Change in volume per atom, density of states near the Fermi level and substitution energy across point defects in crystals that contain sulfur

Below are the change in volume per atom, density of states near the Fermi level and substitution energy of 13 point defects in crystals that contain sulfur, all computed with PBE+D3(BJ) using the unnamed plane-wave code.

| crystal | crystal structure | defect | change in volume (%) | DOS within 0.4 eV of the Fermi level (states/eV per atom) | substitution energy (eV) |
|---|---|---|---|---|---|
| VMoTeS3 | P3m1 | In-doped, cell of 24 atoms | 2.431 | 0.55 | 3.840 |
| NbSbS4 | P-6m2 | W-doped, cell of 24 atoms | -0.247 | 0.48 | 1.001 |
| NbMoS4 | Cm | As-doped, cell of 36 atoms | -0.109 | 0.47 | 1.942 |
| TiTaMo2S8 | Pmm2 | Cl-doped, cell of 48 atoms | 0.536 | 0.47 | -0.875 |
| TiReMo2S8 | Pmm2 | Se-doped, cell of 24 atoms | 1.253 | 0.45 | 0.537 |
| NbVW2S8 | Pmm2 | P-doped, cell of 24 atoms | -0.708 | 0.42 | 1.835 |
| ReMo3S8 | Pmm2 | Bi-doped, cell of 24 atoms | 5.273 | 0.41 | 5.815 |
| TaWSe3S | P3m1 | P-doped, cell of 24 atoms | -0.012 | 0.39 | 1.996 |
| VMo3S8 | Imm2 | Sc-doped, cell of 24 atoms | 2.641 | 0.33 | 0.113 |
| Pt4TeSe6S | P3m1 | Cl-doped, cell of 48 atoms | 0.276 | 0.30 | 0.440 |
| Pt3SnSe6S2 | P3m1 | P-doped, cell of 48 atoms | -0.618 | 0.21 | 0.416 |
| Pt3Se4S2 | P-3m1 | Rh-doped, cell of 36 atoms | -0.659 | 0.20 | -0.404 |
| TiSnS4 | P2/m | Hf-doped, cell of 24 atoms | 2.565 | 0.16 | -0.876 |

Bi-doped ReMo3S8 tops the table in change in volume per atom with 5.273 %, while P-doped NbVW2S8 is at the bottom with -0.708 %. In this table, change in volume per atom and substitution energy show no clear relation. Mean change in volume per atom: 2.004 % for the 6 crystals that contain molybdenum, 0.085 % for the others. Each defect is neutral, and its energy counts atoms as exchanged with the pure elements.